Crystals that contain beryllium: volumes per atom

The table lists the volumes per atom of 11 crystals that contain beryllium, calculated with PBE in VASP. Unlike the other columns, the mean atomic mass is not a result of the calculations but of the formula.

| crystal | structure | mean atomic mass (u) | volume per atom (Å³) |
|---|---|---|---|
| Zn2BeO3 | P4mm | 31 | 12.88 |
| LiBe3 | P6_3/mmc | 8 | 9.27 |
| Be3C | Fm-3m | 10 | 7.73 |
| Be2H3 | Fd-3m | 4 | 5.63 |
| Be3Bi | P6_3/m | 59 | 15.17 |
| DyBe | Cmcm | 86 | 19.59 |
| BeSe5 | F-43m | 67 | 21.57 |
| Be3TeSe2 | Cmc2_1 | 52 | 19.09 |
| BeTl | Pmma | 107 | 21.20 |
| BeCdCu3 | P6/mmm | 62 | 18.46 |
| Sc2BeTe4 | P-6m2 | 87 | 33.01 |

Mean atomic mass and volume per atom mostly rise together: a higher mean atomic mass usually means a larger volume per atom. Counterexample: Be3C and LiBe3. Mean atomic mass: 10 u and 8 u. Volume per atom: 7.73 Å³ and 9.27 Å³. So Be3C has the higher mean atomic mass and yet the smaller volume per atom.

Volumes calculated with PBE tend to be slightly larger than measured ones. The densities are correspondingly slightly too low.